Point defects in crystals that contain tungsten: change in volume per atom and distance to the site's neighbours

This table holds the change in volume per atom and distance to the site's neighbours of 11 point defects in crystals that contain tungsten. The numbers come from PET-OMAD-S calculations run in UPET.

```
crystal	crystal structure	defect	change in volume (%)	mean distance to neighbours (Å)
W	bcc	6.25% La	3.3	2.812
Al5W	P6_322	Cd-doped, cell of 36 atoms	0.9	2.812
WGe2	I4/mmm	11.1% Ta	0.7	2.723
NbVW2	P2/m	25% Re	-1.1	2.709
TaWSi3Ge	Amm2	Zn-doped, cell of 36 atoms	0.4	2.689
W2MoSi6	C222	12.5% Nb	0.6	2.631
WSi2	Immm	Al-doped, −0.5% biaxial strain in the (100) plane, cell of 27 atoms	0.3	2.623
WMoN2	P-6m2	5.56% O, +1% biaxial strain in the (0001) plane	0.7	2.297
WSiC2	P6_3mc	12.5% Bi	4.0	2.237
NbWSiC	Pmm2	25% N	-0.6	2.192
TiW2MoO8	Cm	6.25% N	1.7	1.940
```

Of the crystals listed, 3 contain molybdenum. Their distance to the site's neighbours averages 2.289 Å, against 2.600 Å for the others. Knowing the distance to the site's neighbours of a crystal in this table does not help you guess its change in volume per atom.